Here we have 12 crystals that contain zinc, and for each of them the volume per atom, Young's modulus, Debye temperature and elastic constant C44 as calculated with PET-OMAD-S. The calculations were run in UPET.

```
crystal	volume per atom (Å³)	Young's modulus (GPa)	elastic Debye temperature (K)	C44 (GPa)
ZnNi (P4/mmm)	11.48	193.8	424.93	111
ScZnAlPd (F-43m)	15.68	97.2	315.49	62
ZnAg3 (Cu3Au type)	15.88	100.5	254.92	50
LiZnAs (half-Heusler)	16.93	100.3	376.04	47
Zn4TeSeS2 (I-42m)	22.01	75.8	285.93	38
ZnAl2Te4 (P-42m)	29.73	51.7	215.85	27
MgZn4S5 (R3m)	19.86	75.2	340.13	23
ZnGaInTe4 (I-4)	31.02	49.1	192.36	22
Li6MgZn (P4/mmm)	17.83	21.6	294.57	18
HgZnTe2 (P6_3mc)	31.23	40.2	155.97	14
RbZn4As3 (P4/mmm)	21.73	45.7	214.19	14
Zn2Si (antifluorite)	16.39	26.7	175.13	13
```

If we compare the Young's modulus with the elastic constant C44, we find that the two rise together for the most part. The tendency does not always hold. For HgZnTe2 the Young's modulus is 40.2 GPa, for Li6MgZn it is 21.6 GPa. The elastic constant C44 of HgZnTe2 is 14 GPa, which is lower than the 18 GPa of Li6MgZn. The highest elastic constant C44 in the table belongs to ZnNi, at 111 GPa, and the lowest to Zn2Si, at 13 GPa. Calculations of this kind do not show whether all of these crystals can be made, and some of them exist only on paper.